Table of density and volume per atom, crystals that contain titanium

The table lists density and volume per atom for 8 crystals that contain titanium, calculated with PBEsol in Quantum ESPRESSO. Atomic masses were taken from the formulas. They are not calculation output.

```
crystal       structure  density (g/cm³)  volume per atom (Å³)  mean atomic mass (u)
TiMoN2             Pmm2              7.4                  9.58                    43
Ti2Cr6CN3            C2              6.3                 10.12                    38
TiTa2C3            C2/m             11.6                 10.62                    74
TiAl2Ru3          P-3m1              8.3                 13.49                    68
TiIrSi             Pnma             10.4                 14.27                    89
Ti2WMoSi4Ge4         C2              7.5                 14.34                    65
TiNbS4             R-3m              4.7                 15.87                    45
TiAlWSn3             Cc              8.5                 20.07                   102
```

Crystals with a higher mean atomic mass mostly have a higher density as well. Compare TiAlWSn3 and TiTa2C3: mean atomic mass is 102 u and 74 u, density is 8.5 g/cm³ and 11.6 g/cm³. So TiAlWSn3 has the higher mean atomic mass but the lower density. The lower density of TiAlWSn3 comes from more room per atom, not lighter atoms. Volume per atom is 20.07 Å³ for TiAlWSn3 and 10.62 Å³ for TiTa2C3. Since density is mean atomic mass divided by volume per atom, this outweighs the heavier atoms of TiAlWSn3.